## Data set of films with (100) faces with mean nearest-neighbour distance, surface energy and density of states near the Fermi level

The data set covers 7 films with (100) faces. For each of them it gives the mean nearest-neighbour distance, surface energy and density of states near the Fermi level, calculated with vdW-DF-cx using SIESTA.

| crystal | crystal structure | film | mean nearest-neighbour distance (Å) | surface energy (J/m²) | DOS within 0.2 eV of the Fermi level (states/eV per atom) |
|---|---|---|---|---|---|
| Li2Sn5(100) | P4/mbm | 5.1 Å | 2.94 | 0.6 | 0.42 |
| ReMo2(100) | Fmmm | 7.8 Å | 2.58 | 3.8 | 1.16 |
| HfCoNiSi2(100) | I-4m2 | 7.5 Å | 2.32 | 2.8 | 0.79 |
| NbCrN(100) | P4/nmm | 6.0 Å | 2.00 | 3.6 | 0.82 |
| TiNbO4(100) | Cmmm | 9.9 Å | 1.93 | 1.2 | 0.43 |
| TiIrO4(100) | Cmmm | 12.8 Å | 1.92 | 1.7 | 0.46 |
| CrO2(100) | P4_2/mnm | 4.4 Å | 1.79 | 1.4 | 0.35 |

On the whole, surface energy follows density of states near the Fermi level: where the density of states near the Fermi level is higher, the surface energy tends to be higher. Against this tendency, Li2Sn5(100) has a higher density of states near the Fermi level than CrO2(100) (0.42 states/eV per atom against 0.35 states/eV per atom) but a lower surface energy (0.6 J/m² against 1.4 J/m²). The 3 crystals that contain oxygen have a mean surface energy of 1.4 J/m². For the others, the mean is 2.7 J/m².